Band gap, ionisation energy and electron affinity across films that contain arsenic

Take 7 films that contain arsenic. Their band gap, ionisation energy and electron affinity, as listed below, were obtained from PBEsol calculations in SIESTA. The atoms were not relaxed in these runs. That step had been done before, with r2SCAN.

```
crystal            crystal structure    film  band gap (eV)  ionisation energy (eV)  electron affinity (eV)
Al3GaBiAs3(11-20)                R3m   4.1 Å           1.70                   5.165                    3.47
Al5As3P2(100)                  I-4m2   4.0 Å           2.05                   5.556                    3.50
GaIn4As5(11-20)                  R3m   8.5 Å           1.01                   4.931                    3.92
KAsF6(11-20)                     R-3  11.1 Å           5.29                   9.257                    3.96
Al4Sb3As(11-20)                  R3m   8.5 Å           0.85                   4.871                    4.02
AlGa2As3(010)                   Imm2  12.1 Å           0.95                   5.061                    4.11
Ga4BSb2As3(11-20)                R3m   8.0 Å           0.62                   4.737                    4.12
```

The band gap and the ionisation energy tend to move together. A larger band gap usually comes with a higher ionisation energy. There can be exceptions. Compare GaIn4As5(11-20) with AlGa2As3(010). The band gap is 1.01 eV for GaIn4As5(11-20) and 0.95 eV for AlGa2As3(010). The ionisation energy is 4.931 eV for GaIn4As5(11-20) and 5.061 eV for AlGa2As3(010). So here the trend breaks, since the ionisation energy of GaIn4As5(11-20) is lower. In the table, KAsF6(11-20) has the largest band gap. That value is 5.29 eV. At the other end sits Ga4BSb2As3(11-20), with 0.62 eV. Now split the table. 4 crystals contain gallium. Their mean band gap is 1.07 eV. The others average 2.73 eV.